# Table of electron affinity, ionisation energy and band gap for films that contain titanium

CP2K calculations at the PBE level provide the electron affinity, ionisation energy and band gap listed here for 9 films that contain titanium. Relaxation of the structures had been done with PBEsol in advance.

| crystal | crystal structure | film | electron affinity (eV) | ionisation energy (eV) | band gap (eV) |
|---|---|---|---|---|---|
| La2MgTiO6(010) | P2_1/c | 5.6 Å | 1.874 | 5.186 | 3.312 |
| Sc2TiSiO7(010) | Cm | 4.3 Å | 2.066 | 5.252 | 3.186 |
| SrTiO3(100) | I4/mcm | 5.5 Å | 2.298 | 5.480 | 3.182 |
| HfTiO4(001) | C2/m | 21.7 Å | 3.928 | 6.789 | 2.861 |
| TiSnO4(100) | I-4m2 | 7.7 Å | 4.458 | 7.104 | 2.647 |
| BaSrTiO4(100) | I4mm | 5.9 Å | 1.743 | 3.543 | 1.800 |
| TiSiO4(100) | Pmn2_1 | 7.0 Å | 4.417 | 5.970 | 1.552 |
| ZrTiS4(010) | P2_1/m | 7.3 Å | 5.112 | 6.070 | 0.958 |
| BaTiNi2Sb2(11-20) | R3m | 4.3 Å | 3.058 | 3.423 | 0.366 |

Crystals with a higher ionisation energy mostly have a larger electron affinity as well. La2MgTiO6(010) and BaTiNi2Sb2(11-20) go against this tendency. The ionisation energy of La2MgTiO6(010) is higher (5.186 eV against 3.423 eV), but its electron affinity is smaller (1.874 eV against 3.058 eV). The largest electron affinity in the table belongs to ZrTiS4(010) (5.112 eV), the smallest to BaSrTiO4(100) (1.743 eV).